### Films that contain indium, with calculated mean nearest-neighbour distance, surface energy and ionisation energy

The table lists mean nearest-neighbour distance, surface energy and ionisation energy for 13 films that contain indium. All values were calculated with PBEsol in VASP.

```
crystal	crystal structure	film	mean nearest-neighbour distance (Å)	surface energy (J/m²)	ionisation energy (eV)
AlInO3(11-20)	R3m	6.5 Å	1.8777	1.36	6.6
AlInAs2(11-20)	P3m1	4.1 Å	2.4572	0.51	5.6
InSe(001)	Pnnm	6.2 Å	2.5640	0.55	5.3
Al3InN4(11-20)	P3m1	4.8 Å	1.8660	1.97	5.3
AlGaIn3P5(010)	Imm2	8.1 Å	2.4198	0.76	5.3
GaInAsP(010)	Pm	6.1 Å	2.4196	0.70	5.2
InN(10-10)	wurtzite	9.2 Å	2.0943	1.34	5.2
InP(110)	zinc blende	16.6 Å	2.5301	0.68	5.2
Al4InSb4P(100)	I-4	19.2 Å	2.5633	0.90	5.0
Ga3In2SbAs4(11-20)	R3m	8.4 Å	2.4971	0.53	4.9
In3SbAsP(010)	Imm2	8.7 Å	2.6164	0.51	4.7
YSc3InN5(010)	Imm2	9.2 Å	2.2183	1.12	3.8
YScInN3(110)	I4mm	4.7 Å	2.2096	0.99	3.6
```

There is a tendency here. Crystals with a higher surface energy usually have a smaller mean nearest-neighbour distance. Al4InSb4P(100) goes against this: its surface energy is higher than that of AlInAs2(11-20) (0.90 J/m² against 0.51 J/m²), yet its mean nearest-neighbour distance is larger (2.5633 Å against 2.4572 Å). The mean nearest-neighbour distance of In3SbAsP(010) is 2.6164 Å, the largest here. The mean nearest-neighbour distance of Al3InN4(11-20) is 1.8660 Å, the smallest here.